## Table: density, band gap and mean nearest-neighbour distance of crystals of space group C2/m that contain lead

I've put the density, band gap and mean nearest-neighbour distance of 16 crystals of space group C2/m that contain lead into the table below. The figures come from PBEsol calculations run in Quantum ESPRESSO 7.5.

<table>
<tr><th>crystal</th><th>density (g/cm³)</th><th>band gap (eV)</th><th>mean nearest-neighbour distance (Å)</th></tr>
<tr><td>Si5Pb</td><td>4.24</td><td>0.000</td><td>2.390</td></tr>
<tr><td>Si3Pb</td><td>5.05</td><td>0.000</td><td>2.414</td></tr>
<tr><td>Ti4Pb2O9F2</td><td>6.24</td><td>2.356</td><td>1.983</td></tr>
<tr><td>MnPb2S3</td><td>7.05</td><td>0.000</td><td>2.750</td></tr>
<tr><td>CrPb2O5</td><td>7.10</td><td>1.581</td><td>1.892</td></tr>
<tr><td>MoPb2O5</td><td>7.15</td><td>2.662</td><td>1.971</td></tr>
<tr><td>Ru3PbO8</td><td>7.82</td><td>0.000</td><td>1.956</td></tr>
<tr><td>Pb2SeS</td><td>8.09</td><td>0.189</td><td>2.978</td></tr>
<tr><td>Pb4TeSeS2</td><td>8.11</td><td>0.320</td><td>3.004</td></tr>
<tr><td>CdPb3Te4</td><td>8.16</td><td>0.223</td><td>3.098</td></tr>
<tr><td>CdPb4Te5</td><td>8.20</td><td>0.161</td><td>3.121</td></tr>
<tr><td>Pb4TeSe2S</td><td>8.27</td><td>0.297</td><td>3.028</td></tr>
<tr><td>Pb6Te3Se2S</td><td>8.31</td><td>0.399</td><td>3.050</td></tr>
<tr><td>Pb4TeSe3</td><td>8.39</td><td>0.288</td><td>3.072</td></tr>
<tr><td>Pb2TeSe</td><td>8.39</td><td>0.379</td><td>3.100</td></tr>
<tr><td>Hg2Pb3Te5</td><td>8.99</td><td>0.000</td><td>3.086</td></tr>
</table>

If you take the 4 crystals that contain oxygen, their mean band gap comes to 1.650 eV, against 0.188 eV for the remainder. The band gap and the mean nearest-neighbour distance seem to vary quite independently of each other in these crystals. Calculations of this kind can't tell us whether all of these crystals can actually be made, and some of them exist only on paper.